### Calculated net spin moments per atom of crystals that contain indium

Using VASP with HSE06, we calculated the net spin moments per atom of 14 crystals that contain indium. The table summarizes the values. Structural relaxation was done in advance with r2SCAN, and these calculations start from the relaxed structures. Unlike the other columns, the mean atomic mass comes from the formula alone, not from the calculations.

<table>
<tr><th>crystal</th><th>structure</th><th>net moment per atom (μB)</th><th>mean atomic mass (u)</th></tr>
<tr><td>Sc2TiInO6</td><td>R3</td><td>0.10</td><td>35</td></tr>
<tr><td>In2NiO4</td><td>I4/mmm</td><td>0.26</td><td>50</td></tr>
<tr><td>InFeO3</td><td>R3c</td><td>1.00</td><td>44</td></tr>
<tr><td>V3InO6</td><td>R3</td><td>0.60</td><td>36</td></tr>
<tr><td>VIn3O6</td><td>R3</td><td>0.20</td><td>49</td></tr>
<tr><td>Ba2InOsO6</td><td>Fm-3m</td><td>0.30</td><td>68</td></tr>
<tr><td>ZnGa2In2CuO8</td><td>Pm</td><td>0.07</td><td>45</td></tr>
<tr><td>InMoO4</td><td>Cmmm</td><td>0.17</td><td>46</td></tr>
<tr><td>MnInAsSe</td><td>R3m</td><td>1.25</td><td>81</td></tr>
<tr><td>AlIn2RuO6</td><td>R-3</td><td>0.10</td><td>45</td></tr>
<tr><td>In2CuSnO6</td><td>P-6m2</td><td>0.11</td><td>51</td></tr>
<tr><td>GaInCuO4</td><td>R3m</td><td>0.14</td><td>45</td></tr>
<tr><td>In2Os2O7</td><td>Fd-3m</td><td>0.36</td><td>66</td></tr>
<tr><td>VInO3</td><td>R3c</td><td>0.40</td><td>43</td></tr>
</table>

The net spin moment per atom does not follow the mean atomic mass in any clear way across this set. Taking the 3 crystals that contain copper as one group, their mean net spin moment per atom is 0.11 μB. The remaining crystals have a mean of 0.43 μB.

The calculations do not establish that every crystal here can be made, and a few exist only on paper.